Computed maximum shift of a host atom and outward shift of the neighbours, point defects in crystals that contain copper

Entries: 17 point defects in crystals that contain copper. Columns: maximum shift of a host atom and outward shift of the neighbours, as calculated with PET-MAD-S 1.6 in UPET.

```json
[
  {"crystal": "LaCuSb2", "crystal structure": "P4/nmm", "defect": "Cu-on-Sb antisite (4-fold site), cell of 32 atoms", "max. shift of a host atom (Å)": 0.3, "mean outward shift of neighbours (Å)": -0.26},
  {"crystal": "CuAuSn2", "crystal structure": "R3", "defect": "Cu vacancy (site 3 of 3), cell of 23 atoms", "max. shift of a host atom (Å)": 0.1, "mean outward shift of neighbours (Å)": -0.07},
  {"crystal": "CuPt", "crystal structure": "R-3m", "defect": "Pt vacancy, cell of 31 atoms", "max. shift of a host atom (Å)": 0.1, "mean outward shift of neighbours (Å)": -0.05},
  {"crystal": "AlCu", "crystal structure": "C2/m", "defect": "Cu vacancy (site 2 of 3), cell of 29 atoms", "max. shift of a host atom (Å)": 0.3, "mean outward shift of neighbours (Å)": -0.04},
  {"crystal": "CuIr", "crystal structure": "WC type", "defect": "Ir vacancy, cell of 35 atoms", "max. shift of a host atom (Å)": 0.1, "mean outward shift of neighbours (Å)": -0.03},
  {"crystal": "MgCu2", "crystal structure": "cubic Laves", "defect": "Mg vacancy, cell of 23 atoms", "max. shift of a host atom (Å)": 0.2, "mean outward shift of neighbours (Å)": -0.02},
  {"crystal": "NaCuAs", "crystal structure": "P6_3/mmc", "defect": "Cu-on-Na antisite, cell of 24 atoms", "max. shift of a host atom (Å)": 0.3, "mean outward shift of neighbours (Å)": -0.02},
  {"crystal": "ZnCu", "crystal structure": "R-3m", "defect": "Cu-on-Zn antisite, cell of 32 atoms", "max. shift of a host atom (Å)": 0.0, "mean outward shift of neighbours (Å)": -0.02},
  {"crystal": "KCu4S3", "crystal structure": "P4/mmm", "defect": "K vacancy, cell of 31 atoms", "max. shift of a host atom (Å)": 0.0, "mean outward shift of neighbours (Å)": 0.00},
  {"crystal": "Al5CuWMo", "crystal structure": "P4/mmm", "defect": "Al-on-W antisite, cell of 32 atoms", "max. shift of a host atom (Å)": 0.1, "mean outward shift of neighbours (Å)": 0.00},
  {"crystal": "AlCu2Ag2", "crystal structure": "I4mm", "defect": "Al-on-Cu antisite (13-fold site), cell of 25 atoms", "max. shift of a host atom (Å)": 0.1, "mean outward shift of neighbours (Å)": 0.01},
  {"crystal": "TiCu", "crystal structure": "P4/mmm", "defect": "Ti-on-Cu antisite, cell of 32 atoms", "max. shift of a host atom (Å)": 0.1, "mean outward shift of neighbours (Å)": 0.04},
  {"crystal": "Al4CuRu", "crystal structure": "P4/mmm", "defect": "Cu vacancy, +0.75% biaxial strain in the (001) plane, cell of 23 atoms", "max. shift of a host atom (Å)": 0.1, "mean outward shift of neighbours (Å)": 0.05},
  {"crystal": "CuAuSn", "crystal structure": "I4/mmm", "defect": "Au-on-Cu antisite, cell of 30 atoms", "max. shift of a host atom (Å)": 0.1, "mean outward shift of neighbours (Å)": 0.07},
  {"crystal": "AlNiCuAg", "crystal structure": "F-43m", "defect": "Ag-on-Cu antisite, cell of 32 atoms", "max. shift of a host atom (Å)": 0.1, "mean outward shift of neighbours (Å)": 0.07},
  {"crystal": "AlInCu2O4", "crystal structure": "P-3m1", "defect": "In-on-Al antisite, cell of 32 atoms", "max. shift of a host atom (Å)": 0.2, "mean outward shift of neighbours (Å)": 0.16},
  {"crystal": "MgCuO2", "crystal structure": "I4_1/amd", "defect": "Mg vacancy, cell of 31 atoms", "max. shift of a host atom (Å)": 0.4, "mean outward shift of neighbours (Å)": 0.16}
]
```

No clear link between the maximum shift of a host atom and the outward shift of the neighbours is visible here.